# Results for crystals of two elements: maximum zone-centre phonon frequency without LO shift and Debye temperature

This table holds calculated maximum zone-centre phonon frequency without LO shift and Debye temperature for 8 crystals of two elements. The method was MEAM, run in LAMMPS. Unlike the other columns, the mean atomic mass is fixed by the formula. It was not calculated.

```
crystal,structure,"max. phonon at Γ, no LO shift (cm⁻¹)",mean atomic mass (u),elastic Debye temperature (K)
Ni3Cu4,C2/m,270,61.47,407
Cu5Pt,Cmmm,209,85.47,295
AlN,rock salt,448,20.49,1180
TiCo,CsCl type,307,53.40,561
CoPt7,Fm-3m,198,178.06,256
NiCu6,C2/m,247,62.85,370
V4Pd5,I4/mmm,239,81.76,334
Ni7Pd,P2/m,312,64.66,442
```

Where the Debye temperature is higher, the maximum zone-centre phonon frequency without LO shift is mostly higher too. Check TiCo and Ni7Pd for yourself. TiCo has the higher Debye temperature (561 K, against 442 K for Ni7Pd), yet its maximum zone-centre phonon frequency without LO shift (307 cm⁻¹) is lower than that of Ni7Pd (312 cm⁻¹).